### Change in volume per atom, substitution energy and distance to the site's neighbours of point defects in crystals that contain nickel

This memo covers 20 point defects in crystals that contain nickel. Their change in volume per atom, substitution energy and distance to the site's neighbours come from MACE-MPA-0 calculations run in MACE and are given in the table that follows.

```
crystal       crystal structure                      defect  change in volume (%)  substitution energy (eV)  mean distance to neighbours (Å)
AlNi                  CsCl type  Hf-doped, cell of 32 atoms                  3.81                       2.4                             2.69
Co3NiSi4                     R3  Au-doped, cell of 32 atoms                  2.65                       2.8                             2.63
HfNi2Si2                 I4/mmm  Au-doped, cell of 25 atoms                  2.40                       1.5                             2.43
AlNiCu                     P3m1  Zn-doped, cell of 27 atoms                  1.08                       0.0                             2.63
FeCoNiPt                   Pmmm  Al-doped, cell of 32 atoms                  0.66                      -1.3                             2.64
Al4NiPtIrRu                Pmmm  Ag-doped, cell of 32 atoms                  0.53                       1.9                             2.82
Rb4Ni3Pd3S8                  C2  Cr-doped, cell of 36 atoms                  0.53                      -0.2                             2.33
Nb4NiSi                  P4/mcc  Cu-doped, cell of 24 atoms                  0.43                       0.9                             2.63
CoNi2Si6                   Immm  Zn-doped, cell of 36 atoms                  0.28                       0.4                             2.44
ZrNiP2                   P4/nmm   S-doped, cell of 32 atoms                  0.18                       0.0                             2.70
V3Co2NiSi3                 P3m1  Mn-doped, cell of 36 atoms                  0.14                       0.0                             2.36
FeNiB2                   Pmn2_1   C-doped, cell of 32 atoms                  0.11                       1.7                             2.09
Co2NiIrSi4                   Pm  Fe-doped, cell of 32 atoms                 -0.08                       0.2                             2.31
FeNi                       Cmmm  Cr-doped, cell of 36 atoms                 -0.12                       0.3                             2.52
NiSe                  NiAs type  Fe-doped, cell of 32 atoms                 -0.12                       0.3                             2.53
Zr3Co2Ni2Si5               Pmm2  Fe-doped, cell of 24 atoms                 -0.22                       0.3                             2.45
Fe3Ni                     Fm-3m  Mn-doped, cell of 32 atoms                 -0.47                       0.0                             2.48
NbNiSi             half-Heusler  Fe-doped, cell of 24 atoms                 -0.50                       1.0                             2.49
ScNi2               cubic Laves  Nb-doped, cell of 24 atoms                 -0.58                       1.1                             2.86
ThInNi                    P-62m  Al-doped, cell of 27 atoms                 -1.08                      -0.3                             3.04
```

Of the crystals listed, Al-doped ThInNi has the largest distance to the site's neighbours (3.04 Å) and C-doped FeNiB2 has the smallest distance to the site's neighbours (2.09 Å). Comparing the substitution energy column with the distance to the site's neighbours column, we find no clear pattern between the two.